For 11 crystals that contain hydrogen, the maximum zone-centre phonon frequency without LO shift, formation energy, refractive index and band gap were calculated with PBE using VASP 6.6.1, and the results are given below.

| crystal | structure | max. phonon at Γ, no LO shift (cm⁻¹) | formation energy (eV/atom) | long-wavelength refractive index | band gap (eV) |
|---|---|---|---|---|---|
| LiHF2 | R-3m | 1633 | -2.330 | 1.38 | 8.076 |
| MgH2 | rutile | 1476 | -0.182 | 1.98 | 3.721 |
| NaHO | Cmcm | 3717 | -1.329 | 1.53 | 2.849 |
| Ba2H3NO6 | P-62m | 3693 | -1.550 | 1.69 | 2.833 |
| LiTeH | Pmc2_1 | 2057 | -0.411 | 1.99 | 2.098 |
| Li4HN | I4_1/a | 891 | -0.407 | 2.29 | 1.978 |
| LiAgH2 | Pmn2_1 | 1228 | -0.127 | 2.51 | 1.753 |
| InHO2 | Pmn2_1 | 2416 | -1.393 | 2.07 | 1.745 |
| Li4PH | I4_1/a | 908 | -0.541 | 2.54 | 1.192 |
| Li4AsH | I4_1/a | 929 | -0.540 | 2.69 | 0.962 |
| SrH2 | fluorite | 846 | -0.517 | 1.90 | 0.868 |

Among these crystals, the refractive index is highest for Li4AsH (2.69) and lowest for LiHF2 (1.38). As a tendency, the band gap decreases as the refractive index increases, so crystals with a higher refractive index mostly show a smaller band gap.

An exception is Li4HN, whose refractive index of 2.29 is higher than that of SrH2 (1.90), while its band gap, 1.978 eV, is larger than that of SrH2, 0.868 eV. Taking the 6 crystals that contain lithium separately, their mean refractive index is 2.23, compared with 1.83 for the remaining crystals.